# Product of resistivity and mean free path, Drude plasma energy and transverse speed of sound for a set of crystals of three elements

Here you find 11 crystals of three elements with their product of resistivity and mean free path, Drude plasma energy and transverse speed of sound, all calculated with PBEsol using VASP.

| crystal | structure | resistivity × mean free path (×10⁻¹⁶ Ω m²) | Drude plasma energy (eV) | transverse speed of sound (km/s) |
|---|---|---|---|---|
| Cu2SnBi | P-6m2 | 9.543 | 7.589 | 1.89 |
| TaWN | P3m1 | 6.378 | 7.272 | 2.52 |
| TaAlIr2 | P4/mmm | 9.010 | 6.743 | 2.91 |
| Hf3C2N | I4/mmm | 13.304 | 5.690 | 3.93 |
| NiPtMo2 | Pmm2 | 8.899 | 4.995 | 3.07 |
| TiAlNi2 | Heusler | 8.943 | 4.242 | 3.33 |
| TaWGe4 | P4/mmm | 19.203 | 4.059 | 3.43 |
| BaMgAl3 | I-4m2 | 21.747 | 3.831 | 3.30 |
| TiAl4Mo | Amm2 | 14.444 | 3.612 | 3.57 |
| TlCu2S2 | I4/mmm | 19.848 | 3.104 | 1.73 |
| HfWSi | Ima2 | 24.034 | 2.703 | 2.90 |

The highest transverse speed of sound in the table belongs to Hf3C2N (3.93 km/s), the lowest to TlCu2S2 (1.73 km/s). Transverse speed of sound does not follow Drude plasma energy here in any way I can make out.